For 9 crystals of space group Imm2 that contain ruthenium we calculated density and mean nearest-neighbour distance with PET-OMAD-S, using UPET, and collected the results in the table. Unlike the other columns, the mean atomic mass comes from the formula and was not calculated.

| crystal | density (g/cm³) | mean atomic mass (u) | mean nearest-neighbour distance (Å) |
|---|---|---|---|
| Ir3Ru | 20.3 | 169 | 2.67 |
| IrRu3 | 15.3 | 124 | 2.64 |
| PtRu3 | 15.1 | 125 | 2.64 |
| NiCuRu | 10.5 | 74 | 2.52 |
| NiRu5Si3Ge3 | 9.4 | 72 | 2.52 |
| TiRuMo2N2 | 8.9 | 61 | 2.07 |
| TiRuMo2CN | 8.6 | 61 | 2.03 |
| TiRuMo2C2 | 8.5 | 61 | 2.03 |
| Ti2RuMoN2 | 7.8 | 53 | 2.06 |

The mean atomic mass and the density tend to rise together: a higher mean atomic mass usually comes with a higher density. Compare PtRu3 with IrRu3. With 125 u, PtRu3 has a higher mean atomic mass than IrRu3 (124 u), and still its density of 15.1 g/cm³ is lower than that of IrRu3, which is 15.3 g/cm³. The density equals the mean atomic mass divided by the volume per atom. With the mass in u and the volume in Å³, multiplying by 1.6605 gives g/cm³. Of all entries, Ir3Ru has the highest density (20.3 g/cm³) and Ti2RuMoN2 the lowest density (7.8 g/cm³).